The outward shift of the neighbours and maximum shift of a host atom of point defects in crystals that contain antimony

The table below lists the calculated outward shift of the neighbours and maximum shift of a host atom of 16 point defects in crystals that contain antimony. All values were obtained with LDA in CP2K 2026.2.

| crystal | crystal structure | defect | mean outward shift of neighbours (Å) | max. shift of a host atom (Å) |
|---|---|---|---|---|
| Ge2Sb2Te5 | P-3m1 | Sb vacancy, cell of 35 atoms | -0.03 | 0.24 |
| AlGaSbP | R3m | Ga vacancy, cell of 27 atoms | -0.34 | 0.43 |
| BiSbTe2S | Cm | Te vacancy (site 1 of 4), cell of 29 atoms | -0.22 | 0.46 |
| BiSb3Te6 | R3m | Te vacancy (site 4 of 6), cell of 29 atoms | -0.08 | 0.10 |
| Ge4Sb2Te7 | R-3m | Ge vacancy (site 2 of 2), cell of 51 atoms | -0.01 | 0.33 |
| BiSbTe2Se | Cm | Se vacancy (3-fold site), cell of 29 atoms | -0.03 | 0.40 |
| Al3Ga4Sb7 | Cm | Sb vacancy (site 2 of 7), cell of 41 atoms | -0.43 | 0.82 |
| Ga5InSb4As2 | P3m1 | Ga vacancy (site 4 of 5), cell of 35 atoms | -0.35 | 0.51 |
| Al3SbAs2 | P3m1 | Al-on-Sb antisite, cell of 24 atoms | -0.04 | 0.11 |
| KCdSb | P4/nmm | K vacancy, cell of 47 atoms | -0.02 | 0.09 |
| BiSb3Te4Se2 | Cm | Bi-on-Sb antisite (site 2 of 3), cell of 30 atoms | 0.05 | 0.07 |
| GeSb2Te4 | R3m | Sb-on-Ge antisite, cell of 28 atoms | 0.11 | 0.14 |
| BiSb3Se6 | – | Bi-on-Sb antisite (site 1 of 3), sheet, cell of 20 atoms | 0.05 | 0.08 |
| AlIn2SbP2 | Imm2 | P vacancy (next to 2 Al and 2 In), cell of 29 atoms | -0.30 | 0.64 |
| Sb2Te2Se | R-3m | Sb vacancy, cell of 34 atoms | 0.02 | 0.10 |
| GaAlSb2 | Pm | Sb-on-Ga antisite (site 2 of 3), cell of 24 atoms | 0.24 | 0.30 |

Where the maximum shift of a host atom is larger, the outward shift of the neighbours is generally smaller. The tendency does not hold everywhere. For the Sb-on-Ga antisite in GaAlSb2, the maximum shift of a host atom is 0.30 Å, above the 0.09 Å of the K vacancy in KCdSb, but the outward shift of the neighbours of the Sb-on-Ga antisite in GaAlSb2, 0.24 Å, is larger than that of the K vacancy in KCdSb, -0.02 Å.

Among these crystals, the Sb-on-Ga antisite in GaAlSb2 has the largest outward shift of the neighbours, at 0.24 Å, and the Sb vacancy in Al3Ga4Sb7 the smallest, at -0.43 Å. A mean outward shift of the neighbours of -0.22 Å is found for the 4 entries that contain gallium, compared with -0.04 Å for the rest.